### Maximum shift of a host atom, defect formation energy and density of states near the Fermi level of point defects in crystals that contain barium

Each row of the table belongs to one of 9 point defects in crystals that contain barium and shows its maximum shift of a host atom, defect formation energy and density of states near the Fermi level, as the unnamed code calculates them with PBEsol.

| crystal | crystal structure | defect | max. shift of a host atom (Å) | defect formation energy (eV) | DOS within 0.4 eV of the Fermi level (states/eV per atom) |
|---|---|---|---|---|---|
| Ba2NaTa3O9 | P-3m1 | Ta vacancy (site 1 of 2), cell of 29 atoms | 0.67 | 5.7 | 0.420 |
| BaSrRu2O6 | Amm2 | O vacancy (site 3 of 4), cell of 29 atoms | 0.10 | 3.6 | 0.598 |
| Ba2SrSi6 | P-1 | Sr interstitial, cell of 37 atoms | 0.98 | 3.3 | 0.389 |
| BaMn2As2 | I4/mmm | Ba vacancy, cell of 24 atoms | 0.17 | 3.2 | 0.460 |
| BaSrRh4Ge4 | C2/m | Ge vacancy (site 2 of 2), cell of 29 atoms | 0.16 | 2.9 | 0.378 |
| BaCdSnH2 | P3m1 | Sn vacancy, cell of 39 atoms | 0.66 | 2.3 | 0.103 |
| Ba2Cu3O5 | Cmmm | Cu vacancy (site 2 of 2), cell of 49 atoms | 0.24 | 1.1 | 0.317 |
| Ba2LuCu3O6 | P4/mmm | Lu interstitial, cell of 49 atoms | 0.75 | -0.7 | 0.174 |
| Ba3TiTa2O9 | P-3m1 | Ti-on-Ta antisite, cell of 45 atoms | 0.05 | -1.4 | 0.231 |

The defect formation energy and the density of states near the Fermi level tend to rise together: a higher defect formation energy usually comes with a higher density of states near the Fermi level. The tendency does not hold for the Sn vacancy in BaCdSnH2 and the Ti-on-Ta antisite in Ba3TiTa2O9. Although the Sn vacancy in BaCdSnH2 has a higher defect formation energy (2.3 eV against -1.4 eV), its density of states near the Fermi level is lower than that of the Ti-on-Ta antisite in Ba3TiTa2O9 (0.103 states/eV per atom against 0.231 states/eV per atom). The lowest density of states near the Fermi level belongs to the Sn vacancy in BaCdSnH2 (0.103 states/eV per atom), the highest density of states near the Fermi level to the O vacancy in BaSrRu2O6 (0.598 states/eV per atom). If we average over the 3 crystals that contain strontium, we obtain a density of states near the Fermi level of 0.455 states/eV per atom. The remaining crystals give 0.284 states/eV per atom. The calculations treat the defects as neutral and take the pure elements as the source and sink of exchanged atoms.